**Table of band gaps for crystals of space group Cm**

For 10 crystals of space group Cm, band gaps were computed using SCAN in VASP 6.6.1, and the results are collected below. Geometries come from an earlier relaxation with r2SCAN. The column for mean atomic mass is taken from the formula of each crystal.

\begin{tabular}{lrr}
\hline
crystal & band gap (eV) & mean atomic mass (u) \\
\hline
Si6GeC & 0.000 & 32 \\
TiTa5N3 & 0.000 & 111 \\
Ag10SbPS8 & 1.043 & 74 \\
B6SbN5 & 0.000 & 21 \\
Ta3W3C5 & 0.000 & 105 \\
InBN2 & 0.256 & 38 \\
ZrHfTi2O8 & 3.756 & 41 \\
TaNb2Al7Ni2 & 0.000 & 56 \\
Si7Ge & 0.607 & 34 \\
Cd3Se2S & 1.059 & 88 \\
\hline
\end{tabular}

Here the band gap gives no useful hint about the mean atomic mass. Whether each crystal can actually be made is not settled by these calculations. Some are only on paper.